# Table of net spin moment per atom and band gap for crystals that contain fluorine

Calculations with LAK in VASP gave net spin moment per atom and band gap for 15 crystals that contain fluorine. The table collects the results. The crystal structures had been relaxed beforehand with PBEsol. The mean atomic mass is taken from the formula, not from the calculations.

| crystal | net moment per atom (μB) | mean atomic mass (u) | band gap (eV) |
|---|---|---|---|
| K2CuF4 (I4/mmm) | 0.000 | 31 | 0.52 |
| NiF2 (rutile) | 0.000 | 32 | 3.44 |
| Cs2CuF4 (I4/mmm) | 0.143 | 58 | 0.18 |
| Rb2KVF6 (Fm-3m) | 0.200 | 37 | 0.00 |
| BaNiF4 (Cmc2_1) | 0.333 | 45 | 3.06 |
| CuF2 (P4_2/mnm) | 0.333 | 34 | 0.00 |
| K2MnCuF6 (Fm-3m) | 0.400 | 31 | 0.00 |
| K2LiMnF6 (Fm-3m) | 0.400 | 25 | 0.00 |
| MgCoF4 (Cmmm) | 0.500 | 27 | 1.84 |
| CrGaF5 (Immm) | 0.571 | 31 | 0.53 |
| MnInF3 (R3m) | 1.000 | 45 | 2.36 |
| FeNiF4 (Cmmm) | 1.000 | 32 | 0.21 |
| MnNiF4 (Cmmm) | 1.167 | 32 | 2.01 |
| FeF2 (P4_2/mnm) | 1.333 | 31 | 0.00 |
| Fe2NF (R-3m) | 1.714 | 36 | 0.00 |

The mean band gap is 2.18 eV for crystals that contain nickel. There are 4 of them. The remaining crystals average 0.49 eV. The band gap does not follow the mean atomic mass in any clear way here.